### Computed band gap and electronic permittivity of crystals that contain fluorine

This table holds the band gap and electronic permittivity that I calculated for 14 crystals that contain fluorine. The calculations were done with PBE in Quantum ESPRESSO. Before these calculations, I had relaxed the crystal structures with PBEsol. I derived the mean atomic mass from each formula. It is not a calculated result.

| crystal | band gap (eV) | mean atomic mass (u) | electronic relative permittivity |
|---|---|---|---|
| TiNF (half-Heusler) | 1.62 | 26.96 | 10.44 |
| HfNF (half-Heusler) | 4.02 | 70.50 | 5.89 |
| Ag2SiF6 (Fm-3m) | 2.39 | 39.76 | 2.66 |
| BaF2 (fluorite) | 6.86 | 58.44 | 2.36 |
| BeF2 (rutile) | 9.14 | 15.67 | 2.31 |
| SrF2 (fluorite) | 7.07 | 41.87 | 2.25 |
| ScF3 (ReO3 type) | 6.31 | 25.49 | 2.22 |
| KMgF3 (cubic perovskite) | 7.37 | 24.08 | 2.10 |
| YScF6 (Fm-3m) | 6.90 | 30.98 | 2.08 |
| YF3 (ReO3 type) | 7.31 | 36.48 | 1.97 |
| KHF2 (I4/mcm) | 7.21 | 19.53 | 1.92 |
| K2SiF6 (Fm-3m) | 7.60 | 24.47 | 1.91 |
| BeF2 (P3_121) | 8.52 | 15.67 | 1.82 |
| BeF2 (P6_222) | 8.20 | 15.67 | 1.75 |

Of all the crystals, TiNF has the highest electronic permittivity, at 10.44, and BeF2 (P6_222) has the lowest, at 1.75. Sorting by electronic permittivity shows a tendency: the crystals with a higher electronic permittivity mostly have a smaller band gap. BeF2 (rutile) and KHF2 are an exception. BeF2 (rutile) has the higher electronic permittivity (2.31 against 1.92). Yet its band gap is larger, at 9.14 eV against 7.21 eV. As is usual for PBE, the calculated band gaps are expected to be smaller than measured ones.